**Outward shift of the neighbours and defect formation energy for a set of point defects in crystals that contain mercury**

This table summarizes calculated values of outward shift of the neighbours and defect formation energy for 8 point defects in crystals that contain mercury. Each value comes from r2SCAN, as implemented in the unnamed code.

| crystal | crystal structure | defect | mean outward shift of neighbours (Å) | defect formation energy (eV) |
|---|---|---|---|---|
| KHg2 | Imma | K vacancy, cell of 23 atoms | -0.044 | 1.287 |
| Zn3Hg2Se5 | R3m | Se-on-Hg antisite (site 2 of 2), cell of 30 atoms | -0.001 | 1.524 |
| Ba2CuHgS4 | P4/mmm | Hg vacancy, cell of 31 atoms | 0.326 | 1.565 |
| GaCuHg2Se4 | I-42m | Cu-on-Ga antisite, cell of 32 atoms | -0.041 | 1.607 |
| Cu2HgSnSe4 | I-42m | Sn-on-Se antisite, cell of 32 atoms | 0.104 | 1.727 |
| Tl2HgSiTe4 | I-42m | Hg vacancy, cell of 31 atoms | -0.003 | 1.758 |
| AgHgAsS3 | Cc | Hg vacancy, cell of 35 atoms | 0.099 | 2.155 |
| Cd2Hg2Te3Se | R3m | Cd vacancy (next to 4 Te), cell of 31 atoms | -0.240 | 2.581 |

Among these crystals, the Cd vacancy in Cd2Hg2Te3Se has the highest defect formation energy, at 2.581 eV, while the K vacancy in KHg2 has the lowest, at 1.287 eV. Knowing the outward shift of the neighbours of a crystal in this set says little about its defect formation energy. The defects considered here are neutral, and their energies refer to atoms exchanged with the pure elements.